# Overview of distance to the site's neighbours and change in volume per atom in point defects in crystals that contain molybdenum

The table below lists the distance to the site's neighbours and change in volume per atom of 18 point defects in crystals that contain molybdenum, all calculated with r2SCAN+D3(BJ) in VASP 6.6.1.

\begin{tabular}{lrrrr}
\hline
crystal & crystal structure & defect & mean distance to neighbours (Å) & change in volume (\%) \\
\hline
WMoTeSe3 & P-3m1 & 16.7\% In & 2.8234 & 2.3 \\
WMoTe4 & Pmn2\_1 & 6.25\% As & 2.5739 & -1.9 \\
MoSeS & P6\_3mc & Nb-doped, cell of 24 atoms & 2.4953 & 0.5 \\
MoTeSe & Pm & Cl-doped, cell of 24 atoms & 2.6353 & 0.5 \\
NbW2MoS8 & P-6m2 & 12.5\% Sb & 2.9897 & 3.1 \\
NbMoSe4 & P-6m2 & 25\% Bi & 2.9702 & 4.6 \\
ZrMoS4 & R3m & Ta-doped, cell of 24 atoms & 2.4465 & -1.8 \\
W3MoS8 & Pmm2 & Fe-doped, cell of 24 atoms & 2.3583 & -0.4 \\
TaMoSe3S & P3m1 & P-doped, cell of 24 atoms & 2.4308 & 0.3 \\
WMoSe4 & Pmmn & 12.5\% Bi & 2.8843 & 4.1 \\
Mo4Se7S & R3m & N-doped, cell of 24 atoms & 1.9901 & -2.0 \\
TaMoSe4 & P-3m1 & Cl-doped, cell of 36 atoms & 2.5338 & -0.6 \\
NbW2MoSe8 & Pmm2 & 12.5\% Sb & 2.8835 & 2.7 \\
MoTeS & Cm & 25\% Bi & 2.9607 & 7.5 \\
TaMo3Se8 & P-6m2 & 12.5\% Bi & 2.9736 & 2.3 \\
WMoS4 & P-6m2 & 25\% Cl & 2.5635 & 1.7 \\
WMo3Se3S5 & Pm & Cl-doped, cell of 24 atoms & 2.5331 & 0.4 \\
WMoTe2Se2 & P3m1 & Bi-doped, cell of 36 atoms & 2.8753 & -0.2 \\
\hline
\end{tabular}

- Among the crystals in the table, NbW2MoS8 with 12.5% Sb has the largest distance to the site's neighbours at 2.9897 Å, and N-doped Mo4Se7S has the smallest at 1.9901 Å.
- There is a general trend in the table for the change in volume per atom to be larger where the distance to the site's neighbours is larger.
- The trend does not hold for WMoTe4 with 6.25% As and P-doped TaMoSe3S. WMoTe4 with 6.25% As has a larger distance to the site's neighbours than P-doped TaMoSe3S (2.5739 Å and 2.4308 Å). Its change in volume per atom of -1.9 % is still smaller than the 0.3 % of P-doped TaMoSe3S.